This table covers 16 crystals that contain tin and gives shear modulus, volume per atom, density and maximum zone-centre phonon frequency without LO shift for each. The values come from SevenNet-l3i5 calculations run in SevenNet.

```
crystal     structure  shear modulus (GPa)  volume per atom (Å³)  density (g/cm³)  max. phonon at Γ, no LO shift (cm⁻¹)
ZrSnSe3           R3m                   10                 30.84            4.812                                   214
Si3Ge3Sn2        P3m1                   25                 25.09            4.464                                   391
Si5Sn          Cmc2_1                   27                 24.16            2.968                                   467
Mg2SnPCl3      P4/mmm                   26                 22.78            3.172                                   268
CuAu3Sn4         C2/m                   16                 22.71           10.323                                   154
SnPbTeO2         I4mm                   16                 19.96            8.077                                   461
SnPbSeO2       P4/mmm                   39                 18.85            7.698                                   496
Ru4GeSn3           R3                   37                 17.15           10.082                                   245
Cu3Ag3Sn2        Pmm2                   16                 17.09            9.129                                   171
Sc2SnO5          Pnma                   31                 15.46            3.875                                   834
Ti2SnPb3O9       Pmm2                   30                 14.68            7.391                                   768
Cr3Fe3Sn2        Amm2                   44                 13.73            8.481                                   280
Cu6PdSn        P4/mmm                   35                 13.57            9.274                                   224
ZnCdSnO4         Pmma                   47                 13.45            6.360                                   634
MgZn2SnO4        C2/m                   29                 12.10            5.793                                   453
HfGe2SnO8        Cmm2                  103                 11.20            7.048                                   786
```

HfGe2SnO8 has the highest shear modulus in the table, 103 GPa. ZrSnSe3 has the lowest shear modulus, 10 GPa. Shear modulus and volume per atom run in opposite directions, as a rule. A higher shear modulus mostly comes with a smaller volume per atom. One exception is SnPbSeO2. Its shear modulus is higher than that of MgZn2SnO4, 39 GPa against 29 GPa. Yet its volume per atom is larger, 18.85 Å³ against 12.10 Å³.